The table lists formation energy, Debye temperature and elastic constant C12 for 12 crystals that contain sulfur, all computed with PET-MAD-S 1.6 in UPET.

```
crystal              formation energy (eV/atom)  elastic Debye temperature (K)  C12 (GPa)
KYS2 (R-3m)                               -2.24                            356         24
BaNa4S2Cl2 (P4/mmm)                       -1.73                            215         17
Mg2Zn3SeS4 (I-4m2)                        -1.23                            331         29
MgZn2CdS4 (P-42m)                         -1.12                            307         57
Zn5Cd2S7 (R3m)                            -0.94                            295         52
Zn5Se4S (I-4m2)                           -0.90                            292         28
CdPbS2 (R-3m)                             -0.72                            225         53
TiRe3Te4S4 (R3m)                          -0.63                            216         59
LiCu2SbS4 (I-42m)                         -0.57                            298         45
Cd2HgTe2S (P3m1)                          -0.47                            156         32
InBH4S (F-43m)                             0.15                            111         55
Sn2SN (P4/mmm)                             0.42                            308         71
```

The formation energy and the elastic constant C12 tend to move together: higher formation energy, higher elastic constant C12. Cd2HgTe2S and MgZn2CdS4 go against this: Cd2HgTe2S has the higher formation energy (-0.47 eV/atom vs -1.12 eV/atom), yet its elastic constant C12 is lower (32 GPa vs 57 GPa). Sn2SN has the highest formation energy (0.42 eV/atom), KYS2 the lowest (-2.24 eV/atom).